**Crystals of space group Cmcm: minimum optical phonon frequency, heat capacity at 300 K, transverse speed of sound and shear modulus**

For 12 crystals of space group Cmcm, the minimum optical phonon frequency, heat capacity at 300 K, transverse speed of sound and shear modulus given here were computed at the PET-OMAD-S level using UPET 0.3.1.

```
crystal  min. optical phonon at Γ (cm⁻¹)  isobaric heat capacity at 300 K (J/(K·mol of atoms))  transverse speed of sound (km/s)  shear modulus (GPa)
BaPb                               34.44                                                 25.78                             1.261                   11
InCl                               26.29                                                 26.37                             1.324                    8
HfNi                               99.45                                                 24.25                             1.949                   47
SrSn                               54.29                                                 25.08                             1.983                   20
CaSn                               57.86                                                 24.77                             2.226                   22
CdSO4                              46.50                                                 17.17                             2.504                   27
YGa                                96.41                                                 24.56                             2.586                   38
VGaO4                             143.52                                                 18.37                             3.600                   58
NiB                               210.39                                                 18.71                             3.896                  112
TiAl2                             171.96                                                 22.61                             4.243                   64
VAlO4                             191.57                                                 17.21                             4.881                   87
TiSi2                             194.98                                                 21.49                             4.899                   99
```

The shear moduli range from 8 GPa for InCl to 112 GPa for NiB. In general, the shear modulus rises with the minimum optical phonon frequency, though not in every case. The trend does not hold for SrSn and CdSO4. Although the minimum optical phonon frequency of SrSn is higher (54.29 cm⁻¹ compared with 46.50 cm⁻¹), its shear modulus of 20 GPa is lower than the 27 GPa of CdSO4.